Results for films with (010) faces (mean nearest-neighbour distance and density of states near the Fermi level)

The table lists 12 films with (010) faces with their mean nearest-neighbour distance and density of states near the Fermi level. Every value comes from my PW91 calculations in SIESTA 5.4.2.

| crystal | crystal structure | film | mean nearest-neighbour distance (Å) | DOS within 0.2 eV of the Fermi level (states/eV per atom) |
|---|---|---|---|---|
| RuWO4(010) | Cmmm | 10.3 Å | 1.96 | 0.5 |
| Ti2Si2GeC(010) | – | 8 Å, C at the surface | 2.35 | 0.5 |
| CoAuSi2(010) | Pmn2_1 | 16.4 Å | 2.36 | 0.4 |
| PtIrSi2(010) | P2_1/m | 5.3 Å | 2.38 | 0.4 |
| NiIrGe2(010) | P2_1/m | 7.2 Å | 2.40 | 0.6 |
| TiPdSi2(010) | Pmn2_1 | 11.8 Å | 2.52 | 0.6 |
| Ti2TaSi2Ge(010) | – | 8 Å, Ta at the surface | 2.52 | 0.7 |
| TiSiGe(010) | – | 8 Å, Ge at the surface | 2.53 | 0.6 |
| Ti2Si2GeSn(010) | – | 8 Å, Sn at the surface | 2.56 | 0.6 |
| V3Ga(010) | Cmmm | 6.2 Å | 2.58 | 1.2 |
| AlMo3(010) | Immm | 8.8 Å | 2.65 | 0.9 |
| YPt(010) | Pnma | 4.5 Å | 2.77 | 0.6 |

The mean nearest-neighbour distance ranges from 1.96 Å for RuWO4(010) up to 2.77 Å for YPt(010). I see a general trend: a higher density of states near the Fermi level usually comes with a larger mean nearest-neighbour distance. Compare Ti2TaSi2Ge(010) with YPt(010). The density of states near the Fermi level of Ti2TaSi2Ge(010) is 0.7 states/eV per atom, that of YPt(010) 0.6 states/eV per atom, but the mean nearest-neighbour distance of Ti2TaSi2Ge(010), 2.52 Å, is smaller than that of YPt(010), 2.77 Å.